The table lists the formation energy, density and mean nearest-neighbour distance of 12 crystals that contain indium. All values were calculated with PBE in VASP 6.6.1.

```
crystal             formation energy (eV/atom)  density (g/cm³)  mean nearest-neighbour distance (Å)
Mn3Zn2In (P4/mmm)                       0.1211            7.644                                2.674
InAuO (P4_222)                         -0.2652            8.371                                2.153
Ga3In2AsP4 (Imm2)                      -0.3104            4.490                                2.463
Sc3AlIn2N6 (P3m1)                      -0.9736            4.572                                2.072
Sc4AlInN6 (Cmmm)                       -1.3281            4.935                                2.180
GaIn2BBi4 (P3m1)                        0.3688            7.109                                2.715
Y3Sc2InN6 (P3m1)                       -1.4155            5.751                                2.362
In2PN (P4/mmm)                          0.4368            6.547                                2.592
NbInAg2O5 (P4mm)                       -1.2522            6.197                                2.110
Ga2In3Sb2As3 (R3m)                     -0.1815            5.288                                2.631
Al2GaInCd2O8 (Pm)                      -1.8940            5.810                                1.987
AlGaIn2As2N2 (Pm)                      -0.1618            5.439                                2.157
```

GaIn2BBi4 has the largest mean nearest-neighbour distance, 2.715 Å. Al2GaInCd2O8 has the smallest mean nearest-neighbour distance, 1.987 Å. Mean nearest-neighbour distance and formation energy mostly rise together. A larger mean nearest-neighbour distance usually comes with a higher formation energy. Ga3In2AsP4 and AlGaIn2As2N2 go against this trend. The mean nearest-neighbour distance of Ga3In2AsP4 is larger (2.463 Å against 2.157 Å). Yet its formation energy is lower: -0.3104 eV/atom against -0.1618 eV/atom. InAuO and Sc4AlInN6 nearly match in mean nearest-neighbour distance: 2.153 Å against 2.180 Å. In formation energy they do not: -0.2652 eV/atom against -1.3281 eV/atom.

The results do not establish that all these crystals can be prepared. A number of them are known only in theory.